The table lists the longitudinal speed of sound and lattice parameter c of 12 crystals of space group Pm. We calculate all values with r2SCAN in VASP 6.6.1.

| crystal | longitudinal speed of sound (km/s) | c (Å) |
|---|---|---|
| Si7Ge | 8.19 | 6.6611 |
| Al4AsP3 | 7.49 | 6.7481 |
| Si7Pb | 6.34 | 6.8591 |
| Ga4AsP3 | 5.94 | 6.7142 |
| GaAl3As4 | 5.74 | 6.9285 |
| AlGaSbAs | 4.92 | 7.2541 |
| In4AsP3 | 4.70 | 7.2779 |
| Al2In2SbAs3 | 4.69 | 8.4905 |
| Al3GaSb4 | 4.68 | 7.5299 |
| Al2GaInSb2As2 | 4.58 | 7.4080 |
| Cd4Te2SeS | 3.48 | 7.6956 |
| Ag6AsPSe8 | 3.11 | 7.3747 |

Crystals with a larger lattice parameter c tend to have a lower longitudinal speed of sound. The trend breaks for Al2In2SbAs3 and Ag6AsPSe8. Although the lattice parameter c of Al2In2SbAs3 is larger (8.4905 Å, compared with 7.3747 Å for Ag6AsPSe8), the longitudinal speed of sound of Al2In2SbAs3 is higher (4.69 km/s, compared with 3.11 km/s). At 8.19 km/s, the longitudinal speed of sound of Si7Ge is the highest longitudinal speed of sound in the table. The lowest longitudinal speed of sound belongs to Ag6AsPSe8, with 3.11 km/s. Si7Ge and Ga4AsP3 have nearly the same lattice parameter c (6.6611 Å and 6.7142 Å), but their longitudinal speeds of sound differ clearly (8.19 km/s and 5.94 km/s). We see a steady fall of the longitudinal speed of sound along Al4AsP3 7.49 km/s, Ga4AsP3 5.94 km/s, In4AsP3 4.70 km/s, where each step swaps one element for the next heavier member of its group.